**Calculated mean nearest-neighbour distance and density of states near the Fermi level for crystals of four elements**

Let's look at 17 crystals of four elements. We use VASP with PBE to calculate their mean nearest-neighbour distance and density of states near the Fermi level, and the table sums them up. The mean atomic mass in the table doesn't come from the calculations. We get it straight from the formula.

| crystal | structure | mean nearest-neighbour distance (Å) | DOS within 0.2 eV of the Fermi level (states/eV per atom) | mean atomic mass (u) |
|---|---|---|---|---|
| Li2PtOsO6 | R-3 | 1.926 | 0.43 | 49.5 |
| ZnIn2PbO6 | P-6m2 | 2.101 | 0.24 | 59.8 |
| ZnCuSO | Pmmm | 2.135 | 0.51 | 44.2 |
| Hf2Ti3CN4 | R3m | 2.182 | 0.35 | 56.9 |
| VCo3Si3Ge | R3 | 2.323 | 0.96 | 48.1 |
| CaScSiH | P-6m2 | 2.388 | 0.13 | 28.5 |
| FeCoSiGe | P4mm | 2.425 | 0.53 | 53.9 |
| Cu2GeSbP | P4mm | 2.542 | 0.34 | 70.5 |
| Li2ScTiRh4 | R-3m | 2.587 | 0.46 | 64.8 |
| Sc2PBr2Cl | Pmmm | 2.621 | 0.34 | 52.7 |
| HfTaNb2Si4 | Pmm2 | 2.631 | 0.45 | 82.2 |
| Ti2NbRu4W | Pmmm | 2.660 | 0.87 | 97.1 |
| NbNiSi2Ge2 | F222 | 2.687 | 0.66 | 58.8 |
| InCoAu2Sb | P3m1 | 2.745 | 0.95 | 137.9 |
| KNaNbSe2 | P3m1 | 2.832 | 0.53 | 62.6 |
| Ba2MnReSb4 | I-4m2 | 3.002 | 0.56 | 125.4 |
| BaSrBi2Sb2 | Cm | 3.269 | 0.51 | 147.7 |

The mean nearest-neighbour distance runs from 1.926 Å for Li2PtOsO6 up to 3.269 Å for BaSrBi2Sb2. If we compare any two crystals, the one with the larger mean nearest-neighbour distance most often has the higher mean atomic mass as well. Take CaScSiH and ZnIn2PbO6. The mean nearest-neighbour distance of CaScSiH is larger, 2.388 Å against 2.101 Å, but its mean atomic mass, 28.5 u, is lower than that of ZnIn2PbO6, 59.8 u.